**Table of formation energy and lattice parameter c: crystals of the NiAs type**

The table lists the formation energy and lattice parameter c of 11 crystals of the NiAs type, calculated with rSCAN in VASP.

| crystal | formation energy (eV/atom) | c (Å) |
|---|---|---|
| MgSe | −1.45 | 6.396 |
| GaAs | 0.00 | 6.274 |
| ZrC | −0.50 | 5.825 |
| SiGe | 0.48 | 5.800 |
| PdTe | −0.35 | 5.729 |
| InN | 0.24 | 5.641 |
| NiTe | −0.16 | 5.291 |
| VN | −1.26 | 5.266 |
| NiSe | −0.27 | 5.243 |
| NiS | −0.37 | 5.197 |
| NiSb | −0.26 | 5.129 |

At 6.396 Å, the lattice parameter c of MgSe is the largest in the set, and at 5.129 Å, that of NiSb is the smallest. The lattice parameter c and the formation energy vary here without an evident connection. NiTe and VN have nearly the same lattice parameter c, 5.291 Å and 5.266 Å, but clearly different formation energies: −0.16 eV/atom and −1.26 eV/atom. The lattice parameter c increases step by step along NiS 5.197 Å, NiSe 5.243 Å, NiTe 5.291 Å, where only one element changes down a group.